Films with (010) faces and their mean nearest-neighbour distance and surface energy

Below you'll find the mean nearest-neighbour distance and surface energy of 20 films with (010) faces. Everything was calculated in MACE at the MACE-MPA-0 level.

| crystal | crystal structure | film | mean nearest-neighbour distance (Å) | surface energy (J/m²) |
|---|---|---|---|---|
| CoNiRu(010) | P2_1/m | 6.4 Å | 2.452 | 2.52 |
| ZrTiNbN3(010) | Imm2 | 6.6 Å | 2.147 | 1.28 |
| CoNiSi2(010) | Pmc2_1 | 11.7 Å | 2.262 | 2.96 |
| La2ScInO6(010) | P2_1/c | 5.9 Å | 2.122 | 1.00 |
| Ta2O5(010) | Pmmn | 6.6 Å | 1.935 | 0.70 |
| TiO2(010) | Pnma | 3.8 Å | 1.834 | 0.33 |
| MgZn2CdO4(010) | Cm | 6.7 Å | 1.967 | 0.84 |
| NaLiTi2O4(010) | C2/m | 5.8 Å | 1.974 | 1.00 |
| Y2Hf2O7(010) | C2/m | 9.4 Å | 2.018 | 1.26 |
| In3SbAsP(010) | Imm2 | 8.9 Å | 2.634 | 0.43 |
| LiZrNbCu(010) | Pmm2 | 6.5 Å | 2.663 | 1.23 |
| TiAl2(010) | Cmmm | 6.0 Å | 2.747 | 1.67 |
| Cu2GeSe3(010) | Imm2 | 17.5 Å | 2.392 | 0.29 |
| ZrNiSi2(010) | Pmn2_1 | 5.7 Å | 2.427 | 1.93 |
| TiVSi4(010) | Amm2 | 6.9 Å | 2.446 | 1.94 |
| WMoC(010) | Pna2_1 | 12.2 Å | 2.095 | 3.23 |
| CdSb(010) | Pbca | 4.1 Å | 2.866 | 0.26 |
| MoAsP(010) | Cmc2_1 | 22.9 Å | 2.352 | 0.79 |
| AlBN2(010) | Pmc2_1 | 10.0 Å | 1.650 | 2.26 |
| Al3Cu4AgPt2(010) | Cm | 6.3 Å | 2.518 | 1.11 |

Of all the crystals listed, WMoC(010) comes out with the highest surface energy, 3.23 J/m², while CdSb(010) has the lowest, 0.26 J/m². There's no obvious trend connecting surface energy with mean nearest-neighbour distance in these data. Take the 3 crystals that contain nickel: mean surface energy 2.47 J/m². The others: mean surface energy 1.15 J/m².